**Crystals that contain titanium and their elastic constant C12 and elastic constant C11**

The table lists the elastic constant C12 and elastic constant C11 of 8 crystals that contain titanium, calculated with PBEsol in the unnamed code. Unlike the other columns, the mean atomic mass is determined by the formula alone and was not calculated.

| crystal | C12 (GPa) | mean atomic mass (u) | C11 (GPa) |
|---|---|---|---|
| TiTaVC3 (I4mm) | 211.81 | 52.6 | 593.3 |
| TiTaSi2 (P4/mmm) | 178.57 | 71.2 | 215.4 |
| TiTaAl2Ru4 (R-3m) | 167.53 | 85.9 | 393.4 |
| TiMoC (I-4m2) | 115.21 | 51.9 | 471.4 |
| TiAlN2 (P-4m2) | 102.27 | 25.7 | 342.7 |
| Hf2TiSiO8 (I-4m2) | 93.10 | 46.7 | 381.1 |
| Ti6AlInC2 (P4/mmm) | 76.75 | 45.3 | 333.8 |
| TiAlMoC (P-3m1) | 76.66 | 45.7 | 336.5 |

TiTaVC3 and TiAlMoC mark the two ends of the elastic constant C12 range, at 211.81 GPa and 76.66 GPa respectively. A higher mean atomic mass is, for most entries, accompanied by a higher elastic constant C12. This does not apply to every pair. TiTaAl2Ru4 has a higher mean atomic mass than TiTaVC3 (85.9 u and 52.6 u) and nevertheless a lower elastic constant C12 (167.53 GPa and 211.81 GPa). The mean elastic constant C12 is 185.97 GPa for the 3 crystals that contain tantalum and 92.80 GPa for all other crystals in the table. For TiTaVC3 and TiMoC, the mean atomic mass is almost the same (52.6 u versus 51.9 u), whereas the elastic constant C12 differs clearly (211.81 GPa versus 115.21 GPa). Calculations such as these cannot establish that every crystal listed can be made. Some of them exist only on paper.